## Maximum atomic spin moment and maximum gap near the Fermi level computed for point defects in crystals that contain oxygen

I calculated the maximum atomic spin moment and maximum gap near the Fermi level of 9 point defects in crystals that contain oxygen with r2SCANh, using the unnamed code, and the values are collected in the table below.

| crystal | crystal structure | defect | max. spin moment of an atom (μB) | max. gap near the Fermi level (eV) |
|---|---|---|---|---|
| GeNi2O4 | spinel | Br-doped, cell of 28 atoms | 1.7 | 0.79 |
| ZnAg2SiO4 | Pc | Au-doped, cell of 32 atoms | 0.3 | 0.91 |
| Ca2SnO4 | Pbam | As-doped, cell of 28 atoms | 0.5 | 1.23 |
| CrIn2TeO8 | Cmmm | N-doped, cell of 24 atoms | 1.9 | 1.65 |
| LiLa2FeO6 | R-3 | Ru-doped, cell of 40 atoms | 2.6 | 2.01 |
| ScTaO4 | P2/c | 12.5% Ir | 1.0 | 2.13 |
| Si2N2O | Cmc2_1 | W-doped, cell of 60 atoms | 0.9 | 2.65 |
| HfO2 | P2_1/c | Br-doped, cell of 24 atoms | 0.2 | 3.49 |
| SiO2 | I-42d | 12.5% Li | 0.6 | 4.60 |

The maximum atomic spin moment ranges from 0.2 μB for Br-doped HfO2 up to 2.6 μB for Ru-doped LiLa2FeO6. As far as I can tell, knowing the maximum gap near the Fermi level of a crystal in this set tells you little about its maximum atomic spin moment. For the 3 crystals that contain silicon I get a mean maximum atomic spin moment of 0.6 μB, against 1.3 μB for all the others.